Crystals of three elements: minimum direct gap, effective hole mass, minimum optical phonon frequency and maximum zone-centre phonon frequency without LO shift

The table below lists 9 crystals of three elements. For each crystal it gives the minimum direct gap, effective hole mass, minimum optical phonon frequency and maximum zone-centre phonon frequency without LO shift. All values were calculated with PBEsol in VASP.

| crystal | minimum direct gap (eV) | hole mass (mₑ) | min. optical phonon at Γ (cm⁻¹) | max. phonon at Γ, no LO shift (cm⁻¹) |
|---|---|---|---|---|
| Zn2HgSe3 (Imm2) | 0.296 | 0.087 | 33.54 | 222.6 |
| In2CdSe4 (I-4) | 0.851 | 0.219 | 57.02 | 213.8 |
| BaCa2As2 (Cmc2_1) | 0.855 | 0.359 | 55.98 | 259.0 |
| HfSnS4 (P2_1) | 0.857 | 1.129 | 58.48 | 379.3 |
| NbAu3Se4 (P-43m) | 0.874 | 0.399 | 34.55 | 266.9 |
| Si7PbC8 (Pm) | 0.923 | 0.602 | 89.97 | 926.1 |
| SnCN2 (R-3m) | 1.415 | 0.330 | 11.39 | 1897.2 |
| Sc4InN5 (I4/m) | 1.436 | 0.434 | 165.97 | 548.8 |
| LiTaO3 (R-3c) | 3.289 | 1.706 | -159.48 | 907.6 |

Which crystal has the largest effective hole mass? The answer is LiTaO3, with 1.706 mₑ. The smallest effective hole mass is found for Zn2HgSe3, with 0.087 mₑ. The minimum direct gap and the effective hole mass tend to move together. Where the minimum direct gap is larger, the effective hole mass is usually larger too. A few crystals may not follow this. Here is one exception. The minimum direct gap of SnCN2 is 1.415 eV, and that of HfSnS4 is 0.857 eV. So SnCN2 has the larger minimum direct gap. But the effective hole mass of SnCN2 is smaller: 0.330 mₑ, compared with 1.129 mₑ for HfSnS4.

Check the table for negative phonon frequencies first. A negative number marks an imaginary frequency. If the table has one, the structure is not stable as it stands.